### Overview of change in volume per atom and substitution energy in indium-doped crystals

For this table we calculated the change in volume per atom and substitution energy of 15 indium-doped crystals, using PET-OMAD-S as implemented in UPET.

\begin{tabular}{lrrrr}
\hline
crystal & crystal structure & defect & change in volume (\%) & substitution energy (eV) \\
\hline
Si5Ge5SnC & Pm & In-doped, cell of 24 atoms & 2.71 & -0.61 \\
SiGe5 & R3 & In-doped, cell of 24 atoms & 2.52 & 0.54 \\
Si5Ge3 & Cm & In-doped, cell of 32 atoms & 1.94 & 0.95 \\
Si3Ge7 & R3m & In-doped, cell of 30 atoms & 1.89 & 0.55 \\
SrZnPdSi2 & I-4m2 & In-doped, cell of 25 atoms & 1.89 & 0.43 \\
MoN & P6\_3/mmc & In-doped, cell of 32 atoms & 1.83 & 3.03 \\
SiGe3 & Pmn2\_1 & In-doped, cell of 32 atoms & 1.82 & 0.59 \\
Si3Sn & P-6m2 & In-doped, cell of 32 atoms & 1.80 & 0.63 \\
WN & P6\_3mc & In-doped, cell of 32 atoms & 1.80 & 3.26 \\
GaNi & CsCl type & In-doped, cell of 32 atoms & 1.74 & 0.82 \\
SnSiO4 & Cmmm & In-doped, cell of 24 atoms & 1.54 & 2.01 \\
Si5Ge9 & R3m & In-doped, cell of 42 atoms & 1.37 & 0.62 \\
Cd3GeS4 & R3m & In-doped, cell of 32 atoms & 0.27 & -0.48 \\
CaCu2O3 & Pmmn & In-doped, cell of 48 atoms & -0.83 & 3.19 \\
CdPbSe2 & R-3m & In-doped, cell of 28 atoms & -1.17 & 0.21 \\
\hline
\end{tabular}

If you compare change in volume per atom with substitution energy row by row, no consistent trend shows up. For the defect energies, the defects are neutral and atoms are taken from or returned to the pure elements.